# Table of band gap, density and mean nearest-neighbour distance for crystals that contain phosphorus

Using SIESTA, the band gap, density and mean nearest-neighbour distance of the 11 crystals that contain phosphorus collected in this table were computed with PBE+D3. Unlike the other columns, the mean atomic mass comes from the formula alone, not from the calculations.

| crystal | structure | band gap (eV) | density (g/cm³) | mean nearest-neighbour distance (Å) | mean atomic mass (u) |
|---|---|---|---|---|---|
| AlBPN | P-6m2 | 0.818 | 2.2 | 1.841 | 20.7 |
| In4SbP3 | P-43m | 0.000 | 4.9 | 2.629 | 84.2 |
| ZnP2 | I4_122 | 0.800 | 3.8 | 2.301 | 42.4 |
| Ga4SbAsP2 | Cm | 0.000 | 4.7 | 2.436 | 67.2 |
| Al4SbAsP2 | Cm | 0.814 | 3.2 | 2.434 | 45.8 |
| ZnBeGe2As2P2 | C2 | 0.661 | 4.4 | 2.272 | 53.9 |
| Al2GaInP4 | P-42m | 1.460 | 3.4 | 2.411 | 45.3 |
| B2PN | Amm2 | 0.374 | 2.6 | 1.574 | 16.7 |
| CaZn2P2 | P-3m1 | 0.926 | 4.1 | 2.530 | 46.6 |
| GaInP2 | Cm | 0.989 | 4.4 | 2.432 | 61.6 |
| Zn3CdP8 | C222 | 0.739 | 3.9 | 2.311 | 46.4 |

There is a general tendency for the mean nearest-neighbour distance to be larger where the mean atomic mass is higher. An exception is ZnBeGe2As2P2: its mean atomic mass (53.9 u) is higher than that of Al4SbAsP2 (45.8 u), yet its mean nearest-neighbour distance, 2.272 Å, is smaller than that of Al4SbAsP2 (2.434 Å). Across the table, the mean nearest-neighbour distance ranges from 1.574 Å for B2PN to 2.629 Å for In4SbP3.